### Table: mean nearest-neighbour distance and surface energy, films with (0001) faces

Below are 9 films with (0001) faces with their mean nearest-neighbour distance and surface energy. All values were calculated in LAMMPS at the MEAM level.

| crystal | crystal structure | film | mean nearest-neighbour distance (Å) | surface energy (J/m²) |
|---|---|---|---|---|
| Ni(0001) | hcp | 6.0 Å | 2.471 | 1.55 |
| Cu(0001) | hcp | 22.7 Å | 2.538 | 1.15 |
| Rh(0001) | hcp | 10.8 Å | 2.682 | 2.53 |
| TiPd3(0001) | P6_3/mmc | 4.5 Å | 2.734 | 2.02 |
| Pd(0001) | P6_3/mmc | 11.3 Å | 2.740 | 1.40 |
| Ag(0001) | P6_3/mmc | 11.7 Å | 2.845 | 0.83 |
| LiMg2(0001) | P6_3/mmc | 22.7 Å | 3.010 | 0.72 |
| Li(0001) | hcp | 10.2 Å | 3.016 | 0.37 |
| Pb(0001) | hcp | 11.9 Å | 3.414 | 0.35 |

There is a general tendency here for a higher surface energy to go with a smaller mean nearest-neighbour distance. Against the trend, Rh(0001) has a mean nearest-neighbour distance of 2.682 Å, larger than the 2.471 Å of Ni(0001), even though its surface energy of 2.53 J/m² is higher than the 1.55 J/m² of Ni(0001). The highest surface energy in the table is that of Rh(0001) (2.53 J/m²), the lowest that of Pb(0001) (0.35 J/m²).